# Sheets that contain sulfur: energy above the bulk, layer spacing and density of states near the Fermi level

The table below holds calculated values of energy above the bulk, layer spacing and density of states near the Fermi level for 10 sheets that contain sulfur. All of them come from LDA runs in SIESTA.

| crystal | form | energy above the bulk (J/m²) | layer spacing (Å) | DOS within 0.2 eV of the Fermi level (states/eV per atom) |
|---|---|---|---|---|
| TiS2 | 4 layers | 0.4 | 5.467 | 0.207 |
| Ta2PdS6 | 2 layers | 0.3 | 5.611 | 0.145 |
| TiSeS | 4 layers | 0.4 | 5.718 | 0.250 |
| TiSnSe2S2 | 2 layers | 0.3 | 5.777 | 0.259 |
| NbWS4 | 2 layers | 0.4 | 5.818 | 0.495 |
| TaMoS4 | 2 layers | 0.4 | 5.875 | 0.446 |
| TiSnSe3S | 3 layers | 0.3 | 5.876 | 0.262 |
| NbS2 | 3 layers | 0.3 | 5.889 | 0.572 |
| ReMoS4 | 3 layers | 0.3 | 5.950 | 0.423 |
| Pt2TeS | 3 layers | 0.7 | 6.403 | 0.518 |

A higher density of states near the Fermi level tends to go with a larger layer spacing. NbWS4 breaks the pattern relative to TiSnSe3S. Its density of states near the Fermi level is higher (0.495 states/eV per atom against 0.262 states/eV per atom), and still its layer spacing is smaller (5.818 Å against 5.876 Å). Ta2PdS6 shows the lowest density of states near the Fermi level, 0.145 states/eV per atom, and NbS2 the highest, 0.572 states/eV per atom. We split the table: the 4 crystals that contain titanium average 0.244 states/eV per atom in density of states near the Fermi level, the others 0.433 states/eV per atom.